Young's modulus, bulk modulus and mean nearest-neighbour distance were calculated for 9 crystals that contain lead with PET-OMat-S in UPET and are collected below.

| crystal | Young's modulus (GPa) | bulk modulus (GPa) | mean nearest-neighbour distance (Å) |
|---|---|---|---|
| MgZnPb2Te4 (Cm) | 33.12 | 31 | 2.83 |
| Hg3PbS4 (Pm-3m) | 57.97 | 62 | 2.84 |
| Cd2Ni6HgPb3 (P-6m2) | 102.87 | 94 | 2.66 |
| Ba3Mn4PbO12 (P-3m1) | 162.15 | 109 | 2.12 |
| AgPb (CsCl type) | 16.65 | 47 | 3.17 |
| Pb4TeSeS2 (P3m1) | 18.58 | 30 | 2.89 |
| Mn2HgPb (P4/mmm) | 22.02 | 44 | 2.93 |
| Cs2ZnPbBr6 (P4/mmm) | 21.25 | 19 | 2.97 |
| CaTi2PbO6 (Pmm2) | 93.38 | 68 | 1.97 |

Of all entries, Ba3Mn4PbO12 has the highest bulk modulus and Cs2ZnPbBr6 the lowest (109 GPa and 19 GPa). In most rows a higher bulk modulus goes with a higher Young's modulus. AgPb and MgZnPb2Te4 go against the trend. Bulk modulus: 47 GPa and 31 GPa. Young's modulus: 16.65 GPa and 33.12 GPa, so the Young's modulus of AgPb is lower.